**Calculated maximum atomic spin moment, Fermi velocity and degree of spin polarisation near the Fermi level of crystals with the Heusler structure**

We compute the maximum atomic spin moment, Fermi velocity and degree of spin polarisation near the Fermi level of 8 crystals with the Heusler structure with PBE, using FLEUR, and collect the results in the table below. The crystal structures come from a prior relaxation with LDA.

| crystal | max. spin moment of an atom (μB) | mean Fermi velocity (×10⁵ m/s) | degree of spin polarisation (%) |
|---|---|---|---|
| CrCo2Si | 1.91 | 2.034 | 99 |
| FeCo2Si | 2.65 | 2.739 | 58 |
| MnCrAl2 | 2.17 | 3.840 | 57 |
| Co2RuSi | 1.38 | 2.395 | 53 |
| MnCrGa2 | 2.09 | 3.680 | 53 |
| MnCrGe2 | 1.88 | 3.581 | 47 |
| VCo2Si | 1.02 | 2.046 | 35 |
| AlCo2Mo | 1.16 | 2.496 | 32 |

The maximum atomic spin moment ranges from 1.02 μB for VCo2Si to 2.65 μB for FeCo2Si. The degree of spin polarisation near the Fermi level and the maximum atomic spin moment follow a common trend: where the degree of spin polarisation near the Fermi level is higher, the maximum atomic spin moment is usually larger too. Compared with MnCrAl2, CrCo2Si has a higher degree of spin polarisation near the Fermi level (99 % against 57 %), yet a smaller maximum atomic spin moment (1.91 μB against 2.17 μB), contrary to the trend.